The transverse speed of sound and heat capacity at 300 K of crystals that contain gallium

We have now completed PBEsol calculations in VASP for 12 crystals that contain gallium, and the table below gives the resulting transverse speed of sound and heat capacity at 300 K for each of them. Calculations of this kind do not show whether all of these crystals can actually be made, and some of them exist only on paper.

```
crystal                transverse speed of sound (km/s)  isobaric heat capacity at 300 K (J/(K·mol of atoms))
AlGa2Sb3 (P3m1)                                     2.4                                                    24
CaGa (Cmcm)                                         2.7                                                    25
AlGaAu (half-Heusler)                               1.8                                                    24
Sr3Ga3SiGe2H3 (R3)                                  3.0                                                    19
GaIn2N3 (I-4m2)                                     3.1                                                    19
GaAs (zinc blende)                                  2.9                                                    23
Sc2GaInN4 (R-3m)                                    4.0                                                    20
GaInAs2 (R-3m)                                      1.9                                                    26
Ga3BN4 (P-43m)                                      4.9                                                    16
Al2GaCu3O6 (C2/m)                                   3.7                                                    18
Al2GaN3 (P3m1)                                      5.2                                                    16
GaIn2P3 (P3m1)                                      2.8                                                    22
```

Taking the mean heat capacity at 300 K separately, we obtain 18 J/(K·mol of atoms) for the 4 crystals that contain nitrogen and 23 J/(K·mol of atoms) for all others. Looking across the table, the transverse speed of sound and the heat capacity at 300 K mostly move in opposite directions, so that a higher transverse speed of sound usually comes with a lower heat capacity at 300 K. The comparison between CaGa and AlGaAu runs the other way. Although the transverse speed of sound of CaGa is higher, at 2.7 km/s against 1.8 km/s, its heat capacity at 300 K is higher, at 25 J/(K·mol of atoms) against 24 J/(K·mol of atoms).